The table lists the volume per atom and minimum direct gap of 8 crystals that contain oxygen, calculated with PBEsol in Quantum ESPRESSO. Unlike the other columns, the mean atomic mass is not calculated but taken from the formula of each crystal.

| crystal | structure | mean atomic mass (u) | volume per atom (Å³) | minimum direct gap (eV) |
|---|---|---|---|---|
| NbRhO4 | I4_1md | 43.3 | 11.1 | 0.926 |
| ScAu2BiO4 | P-3m1 | 89.0 | 15.6 | 1.698 |
| SrTiO3 | I4/m | 36.7 | 13.9 | 2.953 |
| Hf2TlSbO6 | Amm2 | 77.9 | 14.1 | 2.598 |
| ZrHfGe2O8 | Amm2 | 45.2 | 10.5 | 1.099 |
| CaSO4 | P6_222 | 22.7 | 14.6 | 5.905 |
| BaCO3 | R32 | 39.5 | 16.8 | 4.237 |
| Mg4CdO5 | I-4m2 | 29.0 | 12.7 | 1.793 |

Among these crystals, the volume per atom is largest for BaCO3 and smallest for ZrHfGe2O8, at 16.8 Å³ and 10.5 Å³ respectively. On the whole, the volume per atom and the minimum direct gap rise together: where the volume per atom is larger, the minimum direct gap is mostly larger too. ScAu2BiO4 and SrTiO3 go against this tendency. The volume per atom of ScAu2BiO4 is larger (15.6 Å³ against 13.9 Å³), while its minimum direct gap is smaller: 1.698 eV against 2.953 eV.